Each row of the table is one of 12 crystals of three elements. The columns give the elastic constant C11 and maximum zone-centre phonon frequency without LO shift. These are results of GFN1-xTB calculations in tblite.

```
crystal    structure  C11 (GPa)  max. phonon at Γ, no LO shift (cm⁻¹)
NaAg3Cl4       P-43m       32.6                                 226.9
Ag5Cl4F       I4/mmm       74.8                                 265.5
Si3Ge2Sn5        R3m       85.2                                 425.7
Si4Ge7Sn3        R3m      105.8                                 345.4
Ga7As5P2         R3m      107.9                                 327.7
Al5GaP6         P31m      122.5                                 382.1
Co3RhSi4          R3      264.9                                 390.5
HfSi3C4         P3m1      314.1                                 846.1
Si4PbC5          I-4      318.1                                 742.5
Si4GeC5         P3m1      387.8                                 768.0
ZrV3C4         Pm-3m      492.6                                 903.3
LiCdC12       P6/mmm      681.9                                1425.9
```

The maximum zone-centre phonon frequency without LO shift and the elastic constant C11 tend to rise together. There may be exceptions. The tendency does not hold for Si3Ge2Sn5 and Ga7As5P2. The maximum zone-centre phonon frequency without LO shift of Si3Ge2Sn5 is 425.7 cm⁻¹, that of Ga7As5P2 is 327.7 cm⁻¹. The elastic constant C11 of Si3Ge2Sn5 is 85.2 GPa, that of Ga7As5P2 is 107.9 GPa, so it is lower for Si3Ge2Sn5. The maximum zone-centre phonon frequency without LO shift ranges from 226.9 cm⁻¹ for NaAg3Cl4 to 1425.9 cm⁻¹ for LiCdC12.